We calculated the bulk modulus and volume per atom of 20 crystals that contain arsenic with PBE in VASP 6.6.1 and give the results in the table. The mean atomic mass is not a calculated result. It follows directly from the formula.

| crystal | bulk modulus (GPa) | volume per atom (Å³) | mean atomic mass (u) |
|---|---|---|---|
| NaMgAs (P6_3/mmc) | 26.5 | 23.2 | 40.74 |
| GaInSbAs (Pmm2) | 45.8 | 29.8 | 95.31 |
| AlGa3Sb2As2 (Fmm2) | 49.6 | 26.8 | 78.69 |
| Ga4InSb2As3 (Imm2) | 50.5 | 27.4 | 86.20 |
| Si3As4 (P6_3/m) | 51.9 | 25.5 | 54.85 |
| In3As2P (Imm2) | 51.9 | 28.5 | 87.55 |
| AlIn4As5 (Cm) | 53.1 | 28.4 | 86.09 |
| In2AsP (P3m1) | 53.3 | 28.0 | 83.88 |
| Al3Sb2As (I-4m2) | 54.2 | 27.9 | 66.56 |
| Ga2InAs3 (P3m1) | 55.1 | 25.7 | 79.84 |
| Al2GaSbAs2 (P3m1) | 56.6 | 25.8 | 65.88 |
| AlGaIn2As3P (Pmm2) | 58.6 | 25.7 | 72.76 |
| La4SbAs3 (Pm-3m) | 61.8 | 31.1 | 112.77 |
| Al6SbAs4P (Cm) | 65.7 | 24.1 | 51.19 |
| Al2Ga4As3P3 (P3m1) | 70.5 | 22.2 | 54.21 |
| Al4As3P (Cm) | 71.0 | 22.8 | 45.46 |
| Ga3As2N (P3m1) | 72.9 | 19.6 | 62.17 |
| AlAs (NiAs type) | 82.7 | 18.6 | 50.95 |
| TiAs (rock salt) | 116.5 | 17.5 | 61.39 |
| NbAs (rock salt) | 145.5 | 18.3 | 83.91 |

The bulk modulus is highest for NbAs (145.5 GPa) and lowest for NaMgAs (26.5 GPa). On the whole, the volume per atom falls as the bulk modulus rises: where the bulk modulus is higher, the volume per atom tends to be smaller. La4SbAs3 and NaMgAs go the other way. Although the bulk modulus of La4SbAs3 is higher (61.8 GPa versus 26.5 GPa), its volume per atom of 31.1 Å³ is larger than the 23.2 Å³ found for NaMgAs.